**Table of volume per atom and density of states near the Fermi level for crystals of three elements**

This entry gives the calculated volume per atom and density of states near the Fermi level for 7 crystals of three elements, obtained with PBE in VASP 6.6.1.

| crystal | structure | volume per atom (Å³) | DOS within 0.2 eV of the Fermi level (states/eV per atom) |
|---|---|---|---|
| Hf2Ta3C5 | R-3m | 11.7 | 0.26 |
| Na6GeO | P-6m2 | 23.2 | 0.34 |
| TaCrN2 | P4/mmm | 10.0 | 0.46 |
| AuRhPb4 | I422 | 24.8 | 0.54 |
| Mn2ZnPt | P4mm | 14.2 | 0.61 |
| LaZnGa | P-6m2 | 23.5 | 0.92 |
| ScInSn2 | Heusler | 25.9 | 1.08 |

Crystals with a higher density of states near the Fermi level tend to have a larger volume per atom as well, though not in every case. Against the trend, the volume per atom of TaCrN2 is smaller than that of Hf2Ta3C5, 10.0 Å³ against 11.7 Å³, although its density of states near the Fermi level is higher, 0.46 states/eV per atom against 0.26 states/eV per atom. No crystal here exceeds ScInSn2 in volume per atom (25.9 Å³), and none falls below TaCrN2 (10.0 Å³).